# Crystals of space group P4/mmm: net spin moment per atom, mean nearest-neighbour distance and degree of spin polarisation near the Fermi level

For 8 crystals of space group P4/mmm, the net spin moment per atom, mean nearest-neighbour distance and degree of spin polarisation near the Fermi level were calculated with PW91. The calculations were run in VASP, and the results are collected in the table.

```
crystal  net moment per atom (μB)  mean nearest-neighbour distance (Å)  degree of spin polarisation (%)
NbAlCo2                      0.38                                2.580                                0
TaAlCo2                      0.36                                2.581                                3
TiAlCo2                      0.17                                2.523                               23
FePd                         1.62                                2.689                               62
MnAl2Co                      0.38                                2.507                               63
Co3Pd                        1.34                                2.499                               73
CaCoO2                       0.42                                2.043                               73
Ni3Pd                        0.52                                2.502                               75
```

Mean nearest-neighbour distance and degree of spin polarisation near the Fermi level tend to run in opposite directions: where the mean nearest-neighbour distance is larger, the degree of spin polarisation near the Fermi level is mostly lower. An exception is found for FePd and NbAlCo2: the mean nearest-neighbour distance of FePd is larger (2.689 Å against 2.580 Å), yet its degree of spin polarisation near the Fermi level is higher (62 % against 0 %).